# Formation energy, density and mean nearest-neighbour distance of crystals of space group R-3m

The values in this table are formation energy, density and mean nearest-neighbour distance for 9 crystals of space group R-3m, calculated in MACE at the MACE-MPA-0 level.

| crystal | formation energy (eV/atom) | density (g/cm³) | mean nearest-neighbour distance (Å) |
|---|---|---|---|
| BaP2C | -0.03 | 2.63 | 2.03 |
| Ti5C2N3 | -1.44 | 5.16 | 2.12 |
| Zr4C3 | -0.80 | 6.35 | 2.30 |
| NiIrSi4 | -0.42 | 6.91 | 2.37 |
| HfSn3S8 | -0.67 | 4.57 | 2.58 |
| Ga2SbP | -0.02 | 5.96 | 2.65 |
| PtIr | 0.08 | 21.56 | 2.76 |
| BaAu4As2 | -0.30 | 11.23 | 2.79 |
| HgPbTe2 | -0.21 | 8.60 | 3.14 |

If you compare densities and mean nearest-neighbour distances, the crystals with the higher densities mostly also have the larger mean nearest-neighbour distances. The trend does not hold everywhere. Zr4C3 has a higher density than HfSn3S8 (6.35 g/cm³ vs. 4.57 g/cm³), and still its mean nearest-neighbour distance (2.30 Å) is smaller than that of HfSn3S8 (2.58 Å).